## Volume per atom and density of crystals of space group P-6m2

The following table gives the volume per atom and density for 9 crystals of space group P-6m2. Every entry is the result of an optB88-vdW calculation performed with CP2K.

| crystal | volume per atom (Å³) | density (g/cm³) |
|---|---|---|
| YPbAsI2 | 45.22 | 4.59 |
| NbWTe4 | 28.00 | 7.78 |
| Y4AsPS3 | 25.02 | 4.11 |
| Y4P2S3 | 24.75 | 3.83 |
| TaW3Te2Se6 | 23.10 | 8.75 |
| NbWSe4 | 22.15 | 7.40 |
| NbWS4 | 18.93 | 5.92 |
| NbPF | 16.03 | 4.93 |
| TiNbN2 | 10.21 | 6.87 |

Of the crystals in the table, YPbAsI2 has the largest volume per atom, 45.22 Å³, and TiNbN2 the smallest, 10.21 Å³. I can see no clear relation between volume per atom and density in this table.

I recall that the density of a crystal is the mean mass of its atoms divided by the volume each atom occupies. In units of u and Å³, the conversion to g/cm³ requires a factor of 1.6605. In the series NbWS4 18.93 Å³, NbWSe4 22.15 Å³, NbWTe4 28.00 Å³, where only one element changes, passing down a group of the periodic table, the volume per atom rises at each step.